This data set lists the surface energy and mean nearest-neighbour distance of 10 films that contain niobium. All values were calculated with PET-OMat-S in UPET.

| crystal | crystal structure | film | surface energy (J/m²) | mean nearest-neighbour distance (Å) |
|---|---|---|---|---|
| Nb8In(110) | I4/mmm | 20.8 Å | 2.2 | 2.84 |
| NbAl(010) | Cmmm | 6.4 Å | 1.7 | 2.80 |
| Nb5V2(100) | C2/m | 13.9 Å | 2.1 | 2.61 |
| Nb2VSn(010) | Ama2 | 11.0 Å | 1.9 | 2.61 |
| NbCo3(10-10) | P6_3/mmc | 9.0 Å | 2.5 | 2.44 |
| TiNbInC(11-20) | P-6m2 | 6.3 Å | 2.1 | 2.30 |
| NbN(10-10) | NiAs type | 10.2 Å | 1.8 | 2.19 |
| HfNbN2(11-20) | P-6m2 | 7.6 Å | 2.1 | 2.14 |
| HfNbW2C3(11-20) | R3m | 7.9 Å | 2.7 | 2.10 |
| NbC(110) | zinc blende | 5.1 Å | 1.7 | 2.04 |

Sorting by surface energy does not bring the values of mean nearest-neighbour distance into any recognisable order.